Calculated minimum optical phonon frequency and maximum zone-centre phonon frequency without LO shift for crystals that contain aluminium

The 14 crystals that contain aluminium in the table come with their minimum optical phonon frequency and maximum zone-centre phonon frequency without LO shift. These are SevenNet-l3i5 results from SevenNet. The mean atomic mass follows directly from each formula.

| crystal | mean atomic mass (u) | min. optical phonon at Γ (cm⁻¹) | max. phonon at Γ, no LO shift (cm⁻¹) |
|---|---|---|---|
| ZrAlIr4 (F-43m) | 147.85 | −52.8 | 247.7 |
| Li2AlNiO4 (C2/m) | 20.44 | −105.5 | 582.6 |
| Al3Cu3Ag2 (P-6m2) | 60.92 | −110.4 | 377.6 |
| NbAl (P-3m1) | 59.94 | 22.7 | 370.4 |
| Zr2HfAlN4 (I-4m2) | 55.49 | −85.9 | 566.1 |
| AlCo2Mo (P4/mmm) | 60.20 | −68.7 | 311.6 |
| TiAl2Bi3O9 (P4/mmm) | 58.18 | −124.2 | 697.3 |
| Y6ScAlN8 (C2/m) | 44.84 | −77.2 | 586.0 |
| LaAl2BiO6 (I-42m) | 49.78 | −122.7 | 716.8 |
| Zr6AlSb (C2/m) | 87.01 | 72.7 | 242.2 |
| Al2Co (Cmmm) | 37.63 | −96.0 | 470.1 |
| TiAlBi2O6 (C2/m) | 58.88 | −110.2 | 626.3 |
| LaYAl2O6 (R32) | 37.78 | −86.2 | 720.5 |
| Al3Ni2Ru (P-3m1) | 49.90 | 130.5 | 323.2 |

- On the whole, the maximum zone-centre phonon frequency without LO shift is lower in crystals whose minimum optical phonon frequency is higher.
- The tendency does not hold for Y6ScAlN8 compared with Al3Cu3Ag2. Y6ScAlN8 has the higher minimum optical phonon frequency, −77.2 cm⁻¹ against −110.4 cm⁻¹. Its maximum zone-centre phonon frequency without LO shift of 586.0 cm⁻¹ is still higher than the 377.6 cm⁻¹ of Al3Cu3Ag2.
- LaYAl2O6 and TiAlBi2O6 are another exception. LaYAl2O6 has the higher minimum optical phonon frequency, with −86.2 cm⁻¹ against −110.2 cm⁻¹. Yet its maximum zone-centre phonon frequency without LO shift is higher, with 720.5 cm⁻¹ against 626.3 cm⁻¹.
- Al3Cu3Ag2 has a minimum optical phonon frequency of −110.4 cm⁻¹ and TiAlBi2O6 one of −110.2 cm⁻¹. Their maximum zone-centre phonon frequency without LO shift values, 377.6 cm⁻¹ and 626.3 cm⁻¹, lie well apart.

The table follows the usual convention of writing imaginary phonon frequencies as negative values. A structure with such a frequency is not stable in this form.